Maximum zone-centre phonon frequency without LO shift, longitudinal speed of sound and elastic constant C12 of crystals that contain aluminium

Below are maximum zone-centre phonon frequency without LO shift, longitudinal speed of sound and elastic constant C12 for 12 crystals that contain aluminium. They come from calculations with LDA, carried out in SIESTA 5.4.2.

| crystal | structure | max. phonon at Γ, no LO shift (cm⁻¹) | longitudinal speed of sound (km/s) | C12 (GPa) |
|---|---|---|---|---|
| NaAlGe | half-Heusler | 279.18 | 5.53 | 22.3 |
| Al2BiAs | P-4m2 | 345.99 | 4.33 | 24.7 |
| AlGa2As3 | I-4m2 | 381.43 | 5.22 | 27.3 |
| Al3As2P | I-4m2 | 433.46 | 6.41 | 32.4 |
| Al2CuAsTe2 | I-4m2 | 373.05 | 4.67 | 33.9 |
| AlGaSe3 | R-3 | 322.48 | 4.72 | 63.2 |
| AlGaS3 | R-3 | 411.66 | 6.55 | 79.0 |
| Hf3AlC | Pm-3m | 652.98 | 4.99 | 86.9 |
| Al3Co2 | P-3m1 | 404.92 | 7.34 | 111.7 |
| Al2NiRu | P4/mmm | 397.66 | 7.08 | 150.4 |
| Al2NiRh | P4/mmm | 420.80 | 6.76 | 157.0 |
| AlRu | CsCl type | 320.83 | 6.87 | 163.6 |

The elastic constant C12 is highest for AlRu, with 163.6 GPa, and lowest for NaAlGe, with 22.3 GPa. There is a tendency for longitudinal speed of sound and elastic constant C12 to go up together, with some exceptions. For NaAlGe and Al2CuAsTe2 the order is different: NaAlGe has the higher longitudinal speed of sound (5.53 km/s versus 4.67 km/s), while its elastic constant C12 (22.3 GPa) is lower than that of Al2CuAsTe2 (33.9 GPa). Comparing Al3As2P with Hf3AlC gives one more exception. The elastic constant C12 of Al3As2P is lower than that of Hf3AlC (32.4 GPa and 86.9 GPa), even though Al3As2P has the higher longitudinal speed of sound (6.41 km/s and 4.99 km/s). The 4 crystals that contain arsenic have a mean elastic constant C12 of 29.6 GPa, the others one of 104.3 GPa.